### Calculated formation energy and volume per atom of crystals that contain tantalum

I ran PBE calculations in the unnamed plane-wave code for 15 crystals that contain tantalum, and the table below gives the formation energy and volume per atom that came out of them.

| crystal | structure | formation energy (eV/atom) | volume per atom (Å³) |
|---|---|---|---|
| TaPbS2 | P6_3/mmc | -0.88 | 22.311 |
| Hf4Ta2In5 | C2/c | -0.04 | 21.785 |
| Ta2Ag | Cmmm | 0.30 | 17.964 |
| HfTa2CrW2 | C2/m | 0.10 | 17.362 |
| TaSbO4 | Pnna | -2.22 | 14.133 |
| Ca2TaSbO6 | I4/m | -2.43 | 13.969 |
| Ta6CN2 | P312 | -0.84 | 13.592 |
| TiTaAl4Co6 | Pmm2 | -0.51 | 12.496 |
| TaNbAl2O8 | Cm | -2.66 | 12.269 |
| TaNb2MoC3 | R3m | -0.55 | 12.177 |
| HfTaCN | P3m1 | -0.71 | 11.887 |
| Ta4Nb3C7 | R-3m | -0.64 | 11.239 |
| TaSi5C6 | P3m1 | -0.13 | 11.143 |
| HfTi2Ta3N6 | Pmm2 | -1.29 | 10.587 |
| TaW5N6 | Cm | -0.25 | 10.432 |

I looked for a link between the formation energy and the volume per atom, but within this table there is none that stands out. TaPbS2 comes out with the largest volume per atom in the table (22.311 Å³), and TaW5N6 with the smallest volume per atom (10.432 Å³). If you separate out the 4 crystals that contain nitrogen, their mean volume per atom is 11.625 Å³, against 15.168 Å³ for the remaining ones.

PBE usually gives volumes slightly larger than measured, and so densities that are slightly too low. Calculations like these leave open whether all of the crystals can be made, and some have so far only been described on paper.